## Lattice parameter a, density and formation energy of crystals of space group F-43m that contain germanium

Values of lattice parameter a, density and formation energy for 11 crystals of space group F-43m that contain germanium are given below. They were computed with SevenNet using SevenNet-l3i5.

| crystal | a (Å) | density (g/cm³) | formation energy (eV/atom) |
|---|---|---|---|
| MgZnAgGe | 6.65 | 6.109 | 0.0213 |
| VFeNiGe | 5.76 | 8.296 | −0.1935 |
| VFeCoGe | 5.76 | 8.288 | −0.2646 |
| MnCoNiGe | 5.76 | 8.537 | −0.2411 |
| SiGeO4 | 7.72 | 2.381 | −2.1407 |
| CsRbGeF6 | 8.98 | 3.720 | −2.8050 |
| ZnCoRuGe | 5.92 | 9.563 | −0.1416 |
| TiGeO4 | 8.22 | 2.204 | −2.3198 |
| HfGeO4 | 8.50 | 3.405 | −2.4775 |
| VFeIrGe | 5.96 | 11.663 | −0.2321 |
| GeSnO4 | 8.46 | 2.801 | −1.3559 |

For the 4 entries that contain oxygen, the mean lattice parameter a is 8.22 Å. It is 6.40 Å for all other entries. In most cases, the higher the formation energy, the smaller the lattice parameter a. MgZnAgGe and VFeCoGe do not follow this tendency. The formation energy of MgZnAgGe is higher (0.0213 eV/atom vs. −0.2646 eV/atom), yet its lattice parameter a is larger than that of VFeCoGe (6.65 Å vs. 5.76 Å). Another case: ZnCoRuGe has a higher formation energy than MnCoNiGe (−0.1416 eV/atom vs. −0.2411 eV/atom), while the lattice parameter a of ZnCoRuGe (5.92 Å) is larger than that of MnCoNiGe (5.76 Å).